# Calculated work function and density of states near the Fermi level of films that contain silicon

Using VASP and LDA, we calculated the work function and density of states near the Fermi level of 7 films that contain silicon, and the table that follows lists them for each crystal. All calculations start from structures that were relaxed with PBEsol in a previous step.

<table>
<tr><th>crystal</th><th>crystal structure</th><th>film</th><th>work function (eV)</th><th>DOS within 0.2 eV of the Fermi level (states/eV per atom)</th></tr>
<tr><td>CoSi2(111)</td><td>fluorite</td><td>12.3 Å</td><td>5.19</td><td>0.5</td></tr>
<tr><td>Ni3IrSi4(001)</td><td>–</td><td>9 Å, Ir at the surface</td><td>5.09</td><td>0.4</td></tr>
<tr><td>Si2GeC(11-20)</td><td>P3m1</td><td>10.3 Å</td><td>4.59</td><td>0.2</td></tr>
<tr><td>TiNbSi4(110)</td><td>F222</td><td>6.2 Å</td><td>4.40</td><td>0.7</td></tr>
<tr><td>TiSiGe(110)</td><td>F222</td><td>8.4 Å</td><td>4.25</td><td>0.6</td></tr>
<tr><td>Zr2Si(101)</td><td>I4/mcm</td><td>8.2 Å</td><td>3.58</td><td>0.9</td></tr>
<tr><td>Li2Si(11-20)</td><td>R-3m</td><td>8.6 Å</td><td>3.42</td><td>0.2</td></tr>
</table>

For this set of crystals, the work function neither rises nor falls in any recognisable way with the density of states near the Fermi level.